## Minimum direct gap and lattice parameter a of crystals of space group P-31m from calculation

The following table reports calculated minimum direct gap and lattice parameter a for 8 crystals of space group P-31m, obtained with PBEsol in VASP.

| crystal | minimum direct gap (eV) | a (Å) |
|---|---|---|
| PbSb2O6 | 2.3 | 5.3344 |
| SnSb2O6 | 1.4 | 5.3293 |
| BaCaSb4O12 | 3.0 | 5.3048 |
| GeSb2O6 | 1.9 | 5.2903 |
| SrCaSb4O12 | 3.0 | 5.2876 |
| Li3AlGa2O6 | 4.7 | 4.9415 |
| PbAs2O6 | 2.6 | 4.9250 |
| HgAs2O6 | 1.4 | 4.9068 |

We find no evident connection between the minimum direct gap and the lattice parameter a for this set of crystals. The minimum direct gap shows no monotonic trend along GeSb2O6 1.9 eV, SnSb2O6 1.4 eV, PbSb2O6 2.3 eV, although only one element changes, descending through its group.

It should be kept in mind that such calculations do not establish whether every one of these crystals can be synthesised, and several exist only on paper.